# Crystals that contain bismuth: bulk modulus, Poisson's ratio and transverse speed of sound

Calculated data: bulk modulus, Poisson's ratio and transverse speed of sound of 14 crystals that contain bismuth. Method: SevenNet-0. Program: SevenNet.

```
crystal                bulk modulus (GPa)  Poisson's ratio  transverse speed of sound (km/s)
LuAl2BiO6 (P4/mmm)                    211            0.281                              3.57
Sc6InBiN8 (C2/m)                      206            0.288                              4.11
Al3BiO6 (R3)                          159            0.276                              3.65
VBi2SbO8 (P-1)                        102            0.278                              2.68
ScTiBi2O6 (R3)                         98            0.334                              2.20
InNi2AuBi (P3m1)                       95            0.413                              1.25
GdPtBi (P4_2/mmc)                      91            0.394                              1.34
MgCuBi (half-Heusler)                  58            0.373                              1.48
In4BiAs3 (P-43m)                       41            0.357                              1.50
LiBi (P4/mmm)                          34            0.380                              1.08
Ba2SrCaAg4Bi4 (C2/m)                   33            0.324                              1.34
NaBiTeSe (R3m)                         29            0.311                              1.46
Sr3LaBi2 (Immm)                        25            0.337                              1.25
GaBiO4 (P3_121)                        20            0.373                              0.96
```

There is a tendency here. Crystals with a higher Poisson's ratio usually have a lower transverse speed of sound. Compare In4BiAs3 with Ba2SrCaAg4Bi4. In4BiAs3 has the higher Poisson's ratio (0.357 against 0.324), but its transverse speed of sound is higher (1.50 km/s against 1.34 km/s). InNi2AuBi has the highest Poisson's ratio in the table, 0.413. Al3BiO6 has the lowest Poisson's ratio, 0.276.